### Formation energies for a set of crystals of space group P4/mmm

The table below lists the formation energies of 9 crystals of space group P4/mmm, calculated with PET-OMAD-S in UPET 0.3.1. No calculation is behind the mean atomic mass. It is fixed by the formula.

```json
[
  {"crystal": "ZnPdW6", "formation energy (eV/atom)": 0.2391, "mean atomic mass (u)": 159},
  {"crystal": "Ta3Al5", "formation energy (eV/atom)": -0.2188, "mean atomic mass (u)": 85},
  {"crystal": "NaCu4Se3", "formation energy (eV/atom)": -0.2943, "mean atomic mass (u)": 64},
  {"crystal": "CsIn4Se3", "formation energy (eV/atom)": -0.3229, "mean atomic mass (u)": 104},
  {"crystal": "ZrTiTaAl5", "formation energy (eV/atom)": -0.3466, "mean atomic mass (u)": 57},
  {"crystal": "Sc2ZnPb", "formation energy (eV/atom)": -0.3846, "mean atomic mass (u)": 91},
  {"crystal": "Mg2ZnPd", "formation energy (eV/atom)": -0.4149, "mean atomic mass (u)": 55},
  {"crystal": "Sc6InB2Sb", "formation energy (eV/atom)": -0.5794, "mean atomic mass (u)": 53},
  {"crystal": "NaLiBr2", "formation energy (eV/atom)": -1.4527, "mean atomic mass (u)": 47}
]
```

Where formation energy is higher, mean atomic mass is usually higher too. One exception: Ta3Al5 has the higher formation energy (-0.2188 eV/atom against -0.3229 eV/atom for CsIn4Se3), yet its mean atomic mass (85 u) is lower than that of CsIn4Se3 (104 u).

Likewise, NaCu4Se3 shows a higher formation energy than Sc2ZnPb (-0.2943 eV/atom vs. -0.3846 eV/atom), while its mean atomic mass is lower (64 u vs. 91 u). Of all entries, ZnPdW6 has the highest formation energy at 0.2391 eV/atom, while NaLiBr2 has the lowest at -1.4527 eV/atom.